### Ionisation energy, band gap and electron affinity in films with (11-20) faces

Values of ionisation energy, band gap and electron affinity are given for 19 films with (11-20) faces. All were obtained from PBEsol calculations performed with GPAW.

| crystal | crystal structure | film | ionisation energy (eV) | band gap (eV) | electron affinity (eV) |
|---|---|---|---|---|---|
| CsLuS2(11-20) | P6_3/mmc | 9.9 Å | 3.94 | 2.04 | 1.895 |
| Ba2HF3(11-20) | R3m | 4.4 Å | 4.28 | 3.52 | 0.769 |
| BaZrS3(11-20) | P3m1 | 8.9 Å | 4.39 | 1.62 | 2.778 |
| ScAlN2(11-20) | P3m1 | 6.7 Å | 4.44 | 2.27 | 2.166 |
| GeSnPbC(11-20) | P3m1 | 8.1 Å | 4.46 | 0.39 | 4.077 |
| CdPbSe2(11-20) | R-3m | 6.2 Å | 4.65 | 0.22 | 4.428 |
| GaSb(11-20) | wurtzite | 8.6 Å | 4.82 | 0.92 | 3.904 |
| Si2Ge3Sn(11-20) | P3m1 | 4.1 Å, H-capped | 4.96 | 1.95 | 3.012 |
| ZnSiN2(11-20) | P3m1 | 9.1 Å | 5.19 | 1.12 | 4.073 |
| AlGaSbP(11-20) | R3m | 4.1 Å | 5.24 | 1.69 | 3.552 |
| ScAlP2(11-20) | P3m1 | 4.0 Å | 5.35 | 1.72 | 3.627 |
| LiScS2(11-20) | P-6m2 | 4.3 Å | 5.51 | 1.92 | 3.591 |
| Cd3TeSeS(11-20) | P3m1 | 4.3 Å | 5.66 | 1.99 | 3.674 |
| MgCdTe2(11-20) | P3m1 | 9.2 Å | 5.67 | 2.07 | 3.595 |
| ZnCdSeS(11-20) | R3m | 6.0 Å | 5.79 | 1.82 | 3.963 |
| LiAlS2(11-20) | R3m | 9.4 Å | 5.97 | 2.01 | 3.958 |
| Mg3Se2S(11-20) | P3m1 | 6.2 Å | 5.97 | 2.71 | 3.269 |
| MgZnSe2(11-20) | R3m | 4.1 Å | 6.12 | 2.73 | 3.388 |
| MgSe(11-20) | wurtzite | 4.2 Å | 6.43 | 3.11 | 3.328 |

Crystals with a larger band gap generally have a smaller electron affinity. MgCdTe2(11-20) departs from this tendency: its band gap is larger than that of BaZrS3(11-20) (2.07 eV against 1.62 eV), yet its electron affinity is larger (3.595 eV against 2.778 eV). The tendency is also not followed by LiAlS2(11-20) relative to AlGaSbP(11-20): with a larger band gap (2.01 eV as opposed to 1.69 eV), LiAlS2(11-20) has a larger electron affinity (3.958 eV as opposed to 3.552 eV). Of the crystals listed, CdPbSe2(11-20) has the largest electron affinity (4.428 eV) and Ba2HF3(11-20) the smallest (0.769 eV).